The minimum direct gap and electron affinity of films that contain sulfur

The table below holds the minimum direct gap and electron affinity of 6 films that contain sulfur. All values were calculated with PBEsol+D3(BJ) in VASP 6.6.1. Structural relaxation had been carried out separately, with PBEsol.

```json
[
  {"crystal": "ZnS(11-20)", "crystal structure": "R3m", "film": "7.6 Å", "minimum direct gap (eV)": 2.63, "electron affinity (eV)": 3.522},
  {"crystal": "AgBiS2(11-20)", "crystal structure": "R-3m", "film": "4.1 Å", "minimum direct gap (eV)": 2.28, "electron affinity (eV)": 3.188},
  {"crystal": "Zn2TeS(11-20)", "crystal structure": "P3m1", "film": "4.0 Å", "minimum direct gap (eV)": 2.94, "electron affinity (eV)": 2.942},
  {"crystal": "AgBi2S3Cl(010)", "crystal structure": "P2_1/m", "film": "9.9 Å", "minimum direct gap (eV)": 1.24, "electron affinity (eV)": 4.089},
  {"crystal": "GeS2(110)", "crystal structure": "I-42d", "film": "11.8 Å", "minimum direct gap (eV)": 2.05, "electron affinity (eV)": 4.584},
  {"crystal": "BaSeS3(100)", "crystal structure": "P2_1/m", "film": "16.3 Å", "minimum direct gap (eV)": 1.08, "electron affinity (eV)": 3.700}
]
```

In the table, the largest electron affinity belongs to GeS2(110) (4.584 eV) and the smallest electron affinity to Zn2TeS(11-20) (2.942 eV). Crystals with a larger minimum direct gap tend to have a smaller electron affinity. A counterexample is GeS2(110), whose minimum direct gap of 2.05 eV is larger than the 1.08 eV of BaSeS3(100), while its electron affinity, 4.584 eV, is larger than the 3.700 eV found for BaSeS3(100).